This table contains density and mean nearest-neighbour distance of 9 crystals of space group C2/m, computed at the WC level with SIESTA. The mean atomic mass is derived from the chemical formula rather than from the calculations.

\begin{tabular}{lrrr}
\hline
crystal & density (g/cm³) & mean atomic mass (u) & mean nearest-neighbour distance (Å) \\
\hline
In2Au3Bi & 12.993 & 172 & 2.920 \\
SnPb5Te6 & 7.944 & 160 & 3.196 \\
SnPb5Se6 & 7.892 & 136 & 3.034 \\
SnPb5S6 & 7.245 & 112 & 2.929 \\
TiPtSn2Se8 & 6.130 & 93 & 2.580 \\
NbO2 & 5.154 & 42 & 1.934 \\
ZrTi3N4 & 5.993 & 36 & 2.104 \\
Mg2TiGeO6 & 4.596 & 27 & 1.960 \\
LiO & 2.100 & 11 & 1.747 \\
\hline
\end{tabular}

Of the listed crystals, SnPb5Te6 has the largest mean nearest-neighbour distance, at 3.196 Å, and LiO the smallest, at 1.747 Å. Where the mean nearest-neighbour distance is larger, the density is usually higher too. An exception is seen for SnPb5Se6 and In2Au3Bi: SnPb5Se6 has the larger mean nearest-neighbour distance of the two (3.034 Å against 2.920 Å), yet its density is lower (7.892 g/cm³ against 12.993 g/cm³). The mean nearest-neighbour distance increases steadily down the group in the series SnPb5S6 2.929 Å, SnPb5Se6 3.034 Å, SnPb5Te6 3.196 Å, in which only one element is varied.